Listed below are the c-axis Drude plasma energy and Grüneisen parameter of 10 crystals that contain iridium. The numbers come from calculations with PBEsol as the method and VASP as the code.

\begin{tabular}{lrr}
\hline
crystal & c-axis Drude plasma energy (eV) & Grüneisen parameter at 300 K \\
\hline
LaIrSi3 (I4mm) & 3.86 & 1.51 \\
LaIr2Si2 (I4/mmm) & 5.13 & 1.58 \\
BaIr2P2 (I4/mmm) & 4.40 & 1.40 \\
IrO2 (rutile) & 3.24 & 0.87 \\
TaCo2Ir (P4/mmm) & 4.92 & 2.01 \\
CaIrSi3 (I4mm) & 4.80 & 1.50 \\
Al2RhIr (P4/mmm) & 4.61 & 2.01 \\
NiIrRu2 (P-6m2) & 6.17 & 2.15 \\
CuIr (WC type) & 4.42 & 2.27 \\
RhIr (P4/mmm) & 9.79 & 2.39 \\
\hline
\end{tabular}

In most pairs of crystals, the one with the higher c-axis Drude plasma energy also has the larger Grüneisen parameter. The c-axis Drude plasma energy of LaIr2Si2 is higher than that of CuIr, 5.13 eV compared with 4.42 eV, and still its Grüneisen parameter is smaller: 1.58 for LaIr2Si2, 2.27 for CuIr. With a c-axis Drude plasma energy of 4.40 eV for BaIr2P2 and 4.42 eV for CuIr, the two crystals are almost alike in this respect, yet their Grüneisen parameter differs markedly, 1.40 compared with 2.27. In the c-axis Drude plasma energy column, the top value is found for RhIr and the bottom value for IrO2, 9.79 eV and 3.24 eV respectively.